# Calculated volumes per atom for crystals that contain carbon

We calculate the volumes per atom of 17 crystals that contain carbon with AM05, running Quantum ESPRESSO, and collect the results in this table. The formula alone fixes the mean atomic mass, so this column is not a calculated result.

| crystal | structure | mean atomic mass (u) | volume per atom (Å³) |
|---|---|---|---|
| CO2 | P3_121 | 14.67 | 7.165 |
| Si2CO6 | C2 | 18.24 | 10.480 |
| SiC | wurtzite | 20.05 | 10.375 |
| CaC2 | I4/mmm | 21.37 | 15.664 |
| KSrCO3F | P-6m2 | 29.39 | 16.248 |
| ZrSiC2 | P6_3mc | 35.83 | 13.135 |
| ZrSiC2 | P3m1 | 35.83 | 13.175 |
| ScNbC2 | R-3m | 40.47 | 11.454 |
| ZrVC2 | P-6m2 | 41.55 | 12.718 |
| Sc3InC | Pm-3m | 52.34 | 18.303 |
| Zr2HfCN2 | P3m1 | 66.83 | 11.970 |
| Zr2RuC | P6_3/mmc | 73.88 | 15.157 |
| TaMoCS | P3m1 | 80.24 | 12.505 |
| Hf2NbC2N | P3m1 | 81.32 | 11.572 |
| TaMoAsC | P3m1 | 90.96 | 13.293 |
| HfTa2CN2 | P3m1 | 96.74 | 10.950 |
| Ta2C | CdI2 type | 124.64 | 13.593 |

Across these crystals, the volume per atom and the mean atomic mass do not relate in any obvious pattern. CO2 shows the smallest volume per atom (7.165 Å³), while Sc3InC shows the largest (18.303 Å³).

These calculations do not show whether all of these crystals can be made, and some exist only on paper.